**Calculated density and mean nearest-neighbour distance of crystals of space group P6_3/mmc**

The table below holds 12 crystals of space group P6_3/mmc. Its columns give the density and mean nearest-neighbour distance. The values come from calculations with PET-OMAD-S in UPET. The column for mean atomic mass comes from the chemical formula alone.

```
crystal  density (g/cm³)  mean atomic mass (u)  mean nearest-neighbour distance (Å)
SiO2               1.941                 20.03                                1.610
Pt2Ge             16.886                154.26                                2.578
NaB                1.880                 16.90                                2.139
MgMoN2             6.435                 37.07                                2.118
In                 7.435                114.82                                3.301
Li2Sn              4.002                 44.20                                2.768
VC                 5.065                 31.48                                1.981
NaLiO2             2.459                 15.48                                1.921
YAlO3              4.664                 32.78                                1.932
Ti2GaC             5.522                 44.37                                2.271
SrIn3              6.522                108.02                                3.196
BaTiO3             5.957                 46.64                                2.130
```

The largest mean nearest-neighbour distance in the table is that of In. The smallest is that of SiO2. A higher mean atomic mass usually means a larger mean nearest-neighbour distance in this table. The link is a tendency, not an exact one. Compare YAlO3 with NaB. The mean atomic mass of YAlO3 is higher, 32.78 u against 16.90 u. But the mean nearest-neighbour distance of YAlO3 is smaller, 1.932 Å against 2.139 Å. Likewise, compare Pt2Ge with SrIn3. The mean atomic mass of Pt2Ge is 154.26 u, and that of SrIn3 is 108.02 u. The higher mean atomic mass belongs to Pt2Ge. The mean nearest-neighbour distance of Pt2Ge is nevertheless smaller, with 2.578 Å against 3.196 Å.